Results for films with (110) faces: maximum atomic spin moment and density of states near the Fermi level

Below are the calculated maximum atomic spin moment and density of states near the Fermi level of 6 films with (110) faces. The calculations used optB86b-vdW as implemented in VASP. The calculations start from structures that had previously been relaxed with PBE.

<table>
<tr><th>crystal</th><th>crystal structure</th><th>film</th><th>max. spin moment of an atom (μB)</th><th>DOS within 0.2 eV of the Fermi level (states/eV per atom)</th></tr>
<tr><td>Fe3Ni5Ru2(110)</td><td>–</td><td>9 Å, Ru at the surface</td><td>2.695</td><td>1.170</td></tr>
<tr><td>Mn2Fe3Ni5(110)</td><td>–</td><td>9 Å, Mn at the surface</td><td>3.783</td><td>0.908</td></tr>
<tr><td>Ni2CuIr(110)</td><td>Pmmm</td><td>8.5 Å</td><td>0.374</td><td>1.556</td></tr>
<tr><td>Fe3Ni5Cu2(110)</td><td>–</td><td>9 Å, Cu at the surface</td><td>2.732</td><td>0.888</td></tr>
<tr><td>FeNi(110)</td><td>–</td><td>9 Å, Fe at the surface</td><td>2.948</td><td>0.969</td></tr>
<tr><td>AlFe(110)</td><td>CsCl type</td><td>8.2 Å</td><td>2.066</td><td>0.999</td></tr>
</table>

Crystals with a larger maximum atomic spin moment tend to have a lower density of states near the Fermi level, though not in every case. The tendency does not hold for Fe3Ni5Ru2(110) and AlFe(110). Although the maximum atomic spin moment of Fe3Ni5Ru2(110) is larger (2.695 μB compared with 2.066 μB), its density of states near the Fermi level of 1.170 states/eV per atom is higher than the 0.999 states/eV per atom of AlFe(110).